Computed work function and density of states near the Fermi level for films with (001) faces

For 9 films with (001) faces, the work function and density of states near the Fermi level given in the table were obtained from PW91 calculations performed with VASP.

```
crystal,crystal structure,film,work function (eV),DOS within 0.2 eV of the Fermi level (states/eV per atom)
NbSi2(001),I4/mmm,12.2 Å,4.26,0.37
InCu2Au2Sn(001),–,"13 Å, In at the surface",4.29,0.45
AlNi(001),P2_13,11.6 Å,4.36,0.34
WSi2(001),–,"12 Å, Si at the surface",4.53,0.52
W3Si4Ge2(001),–,"12 Å, Ge at the surface",4.55,0.65
CuAuSn(001),–,"13 Å, Sn at the surface",4.58,0.46
Cu2Au2SnSb(001),–,"13 Å, Sb at the surface",4.72,0.39
W2Mo(001),Fmmm,20.0 Å,4.81,0.64
W3Si4As2(001),–,"12 Å, As at the surface",5.00,0.72
```

In general, a larger work function goes along with a higher density of states near the Fermi level in this set. This trend does not hold for every pair, however. Of Cu2Au2SnSb(001) and WSi2(001), Cu2Au2SnSb(001) has the larger work function (4.72 eV against 4.53 eV), yet its density of states near the Fermi level (0.39 states/eV per atom) is lower than that of WSi2(001) (0.52 states/eV per atom). Among the crystals in the table, W3Si4As2(001) has the largest work function (5.00 eV), whereas NbSi2(001) has the smallest (4.26 eV).